Calculations with LDA in VASP give the Poisson's ratio, elastic constant C12 and volume per atom of the 8 crystals of space group Pm-3m listed in the table below.

\begin{tabular}{lrrr}
\hline
crystal & Poisson's ratio & C12 (GPa) & volume per atom (Å³) \\
\hline
RhRu3N & 0.2898 & 191 & 12.106 \\
Sc3AlC & 0.1822 & 45 & 17.403 \\
LaY3Se4 & 0.3287 & 20 & 23.700 \\
Ti3NiSi8 & 0.3729 & 102 & 15.848 \\
Fe3RhN & 0.2721 & 132 & 10.143 \\
YIn3N4 & 0.2499 & 118 & 12.784 \\
ScIn3N4 & 0.2610 & 140 & 11.974 \\
Ba3SnO & 0.2391 & 26 & 30.305 \\
\hline
\end{tabular}

The elastic constant C12 tends to run against the volume per atom. Crystals whose volume per atom is larger mostly show a lower elastic constant C12, though not in every case. RhRu3N is an exception: its volume per atom is larger than that of Fe3RhN (12.106 Å³ against 10.143 Å³), yet its elastic constant C12 is higher, 191 GPa against 132 GPa.